Calculated density of states near the Fermi level and lattice parameter c of crystals of the WC type

Listed below are 13 crystals of the WC type. For each, the density of states near the Fermi level and lattice parameter c were calculated with revTPSS, using VASP 6.6.1.

```
crystal	DOS within 0.2 eV of the Fermi level (states/eV per atom)	c (Å)
TaN	0.033	2.8922
HfS	0.066	3.4426
NbN	0.102	2.8789
TaAs	0.137	3.4749
GaN	0.244	2.6662
LiPd	0.330	4.1603
WP	0.374	3.2089
MoP	0.380	3.1929
ZnPb	0.386	4.4327
MgPb	0.472	5.2003
LiIr	0.632	4.3669
FePd	0.917	4.2934
CoPd	0.954	4.2187
```

The lattice parameter c and the density of states near the Fermi level tend to rise together. Where the lattice parameter c is larger, the density of states near the Fermi level is mostly higher too. Against the trend, the density of states near the Fermi level of HfS is lower than that of GaN, at 0.066 states/eV per atom against 0.244 states/eV per atom. This holds although the lattice parameter c of HfS is larger, at 3.4426 Å against 2.6662 Å. The comparison of TaAs with MoP gives another counterexample. For lattice parameter c, the values are 3.4749 Å for TaAs and 3.1929 Å for MoP, so the lattice parameter c of TaAs is larger. For density of states near the Fermi level, the values are 0.137 states/eV per atom for TaAs and 0.380 states/eV per atom for MoP, so the density of states near the Fermi level of TaAs is lower. The density of states near the Fermi level ranges from 0.033 states/eV per atom for TaN to 0.954 states/eV per atom for CoPd.